**Minimum direct gap and effective hole mass of crystals of three elements**

For this report, 13 crystals of three elements were studied. Their minimum direct gap and effective hole mass, as calculated with PBEsol in SIESTA, are shown in the table. A separate method, HSE06, was used to relax the crystal structures before these calculations were made.

```
crystal            minimum direct gap (eV)  hole mass (mₑ)
MgZnSe2 (I-42d)                      1.996            0.36
Mg6Se5S (C2/m)                       2.015            0.36
Sr5TeSe4 (I4/m)                      2.696            0.39
Sr2MgSb2 (Cmc2_1)                    1.173            0.46
HfCu2Se3 (C2/m)                      0.716            0.47
VAg3Te4 (P-43m)                      0.497            0.50
Ba3SnO4 (Amm2)                       2.356            0.69
NbBiO4 (P2/c)                        2.168            0.84
Sr3Al2O6 (I4/mmm)                    2.139            1.06
Li3VTe4 (P-43m)                      1.109            1.09
LuNbO4 (I4_1/a)                      3.821            2.00
HfSiO4 (I4_1/amd)                    5.620            2.22
Na3VTe4 (P-43m)                      1.149            2.36
```

The mean effective hole mass is 0.40 mₑ for the 4 crystals that contain selenium and 1.25 mₑ for the others. In this table, there is no clear relation between the effective hole mass and the minimum direct gap.